Crystals that contain nickel: mean nearest-neighbour distance and density

The numbers below are calculated, not measured: mean nearest-neighbour distance and density for 11 crystals that contain nickel, obtained with PBEsol in the unnamed code. The mean atomic mass isn't a calculated result. It follows directly from the chemical formula.

| crystal | structure | mean atomic mass (u) | mean nearest-neighbour distance (Å) | density (g/cm³) |
|---|---|---|---|---|
| NiIrW2 | Pmmm | 155 | 2.64 | 18.4 |
| TiNiRuW | F-43m | 98 | 2.62 | 11.7 |
| Fe2Ni4PdIr | Pmmm | 81 | 2.49 | 11.4 |
| Al3NiCuPt | Amm2 | 66 | 2.52 | 8.3 |
| Ni3IrSi3Ge | Pm | 66 | 2.32 | 8.5 |
| Ni3Sn2O2 | R-3m | 64 | 2.09 | 7.4 |
| Co3Ni2Cu3 | P2/m | 61 | 2.45 | 9.4 |
| MnCoNi6 | R-3m | 58 | 2.39 | 9.0 |
| In2NiF4 | I4/mmm | 52 | 2.23 | 5.4 |
| MgNi2RhC | P4/mmm | 51 | 2.07 | 7.4 |
| MnNiB2P2 | Pm | 33 | 2.01 | 5.2 |

As a rough rule, crystals with a higher density here also tend to have a larger mean nearest-neighbour distance, though not in every case. For Co3Ni2Cu3 and Al3NiCuPt, the density is 9.4 g/cm³ and 8.3 g/cm³, and the mean nearest-neighbour distance is 2.45 Å and 2.52 Å. Here the crystal with the higher density has the smaller mean nearest-neighbour distance, against the tendency. Averaged over the 3 crystals that contain iridium, the density comes to 12.8 g/cm³, compared with 8.0 g/cm³ for the remaining ones.